Below: effective hole mass, formation energy, minimum direct gap and effective electron mass for 6 crystals of three elements, as calculated with PBEsol in GPAW.

| crystal | hole mass (mₑ) | formation energy (eV/atom) | minimum direct gap (eV) | electron mass (mₑ) |
|---|---|---|---|---|
| AlGa4As5 (Cm) | 0.100 | −0.33 | 0.67 | 0.041 |
| ZnCd4Te5 (Cm) | 0.150 | −0.38 | 0.74 | 0.062 |
| Cs5Sr2Sb3 (I4/mmm) | 0.595 | −0.61 | 0.38 | 0.206 |
| TiSnO4 (C2) | 1.361 | −2.16 | 2.36 | 0.841 |
| Li3PS4 (Pmn2_1) | 1.382 | −0.95 | 2.68 | 0.818 |
| NbAsO4 (Cmmm) | 1.540 | −1.93 | 0.55 | 0.222 |

The formation energy ranged from −2.16 eV/atom for TiSnO4 up to −0.33 eV/atom for AlGa4As5. A larger effective electron mass tended to go with a lower formation energy in this table. Against this tendency, the formation energy of Li3PS4 (−0.95 eV/atom) was higher than that of NbAsO4 (−1.93 eV/atom), even though Li3PS4 had the larger effective electron mass (0.818 mₑ against 0.222 mₑ).